For 18 films with (11-20) faces that contain arsenic, the band gap, electron affinity and ionisation energy given here come from LDA calculations run in SIESTA. The geometries were relaxed with PBEsol prior to these calculations.

```
crystal            crystal structure   film  band gap (eV)  electron affinity (eV)  ionisation energy (eV)
Al2AsP(11-20)                    R3m  5.9 Å            0.2                    5.20                   5.430
GaAlAs2(11-20)                   R3m  6.0 Å            0.2                    5.08                   5.325
AlBAsN(11-20)                    R3m  4.9 Å            0.3                    4.72                   5.021
B2SbAs(11-20)                    R3m  8.9 Å            0.3                    4.80                   5.111
In3SbAs2(11-20)                 P3m1  6.6 Å            0.3                    4.60                   4.926
ZnGeAsP(11-20)                   R3m  7.8 Å            0.4                    4.79                   5.161
In2AsP(11-20)                    R3m  6.3 Å            0.5                    4.69                   5.158
CaAlAs(11-20)                   P3m1  4.0 Å            0.6                    3.02                   3.667
In3Sb2As(11-20)                 P3m1  9.0 Å            0.8                    4.03                   4.787
AlGaAsN(11-20)                  P3m1  7.0 Å            1.0                    4.04                   5.008
BaSrZnAs2(11-20)                P3m1  6.6 Å            1.0                    2.64                   3.608
In5As3P2(11-20)                  R3m  8.5 Å            1.1                    4.12                   5.174
InBAs2(11-20)                    R3m  3.8 Å            1.2                    4.24                   5.408
Al3In2AsP4(11-20)                R3m  8.0 Å            1.3                    4.22                   5.526
Ga2AsP(11-20)                    R3m  3.9 Å            1.7                    3.78                   5.456
AlGaInAs3(11-20)                P3m1  4.1 Å            1.7                    3.73                   5.439
GaIn2AsP2(11-20)                P3m1  4.1 Å            1.7                    3.78                   5.503
Al2InAsN2(11-20)                P3m1  3.5 Å            1.8                    3.88                   5.708
```

A larger band gap generally goes with a smaller electron affinity across these crystals. Al3In2AsP4(11-20) and CaAlAs(11-20) go against this tendency: Al3In2AsP4(11-20) has the larger band gap (1.3 eV against 0.6 eV), yet its electron affinity is larger (4.22 eV against 3.02 eV). The electron affinity ranges from 2.64 eV for BaSrZnAs2(11-20) to 5.20 eV for Al2AsP(11-20).